The following mean nearest-neighbour distance and density values were obtained from GPAW 26.7.0 calculations with r2SCAN. The set comprised 10 crystals of space group C222. No calculation was needed for the mean atomic mass, which followed from the formula.

| crystal | mean atomic mass (u) | mean nearest-neighbour distance (Å) | density (g/cm³) |
|---|---|---|---|
| W2MoSi6 | 70 | 2.56 | 8.71 |
| HfW2Si6 | 79 | 2.55 | 9.27 |
| Ti2NbAl6 | 39 | 2.71 | 3.87 |
| ZrTi3Se8 | 72 | 2.54 | 5.00 |
| Al8Cu3Ir | 50 | 2.53 | 5.58 |
| Hg6Te4SeS | 152 | 2.73 | 7.68 |
| YNb2V4Sn6 | 92 | 2.84 | 7.80 |
| Ti2VWSi8 | 46 | 2.50 | 5.70 |
| ZrTi3O8 | 30 | 1.95 | 4.13 |
| ZrTi3S8 | 41 | 2.42 | 3.22 |

The density ranged from 3.22 g/cm³ for ZrTi3S8 to 9.27 g/cm³ for HfW2Si6. As a rule, where the mean atomic mass was higher, the density was higher too. Against the tendency, ZrTi3Se8 shows a higher mean atomic mass than Ti2VWSi8 (72 u vs. 46 u), while its density is lower (5.00 g/cm³ vs. 5.70 g/cm³). Although ZrTi3Se8 had heavier atoms than Ti2VWSi8, it was less dense. The volume per atom explained this: 24.01 Å³ for ZrTi3Se8 and 13.48 Å³ for Ti2VWSi8. As density is mean atomic mass over volume per atom, the volume difference was the reason. Of the entries, 5 contain titanium. Their mean density was 4.38 g/cm³, against 7.81 g/cm³ for the others.

It was not determined here whether each crystal could actually be produced. Some existed only as calculated structures.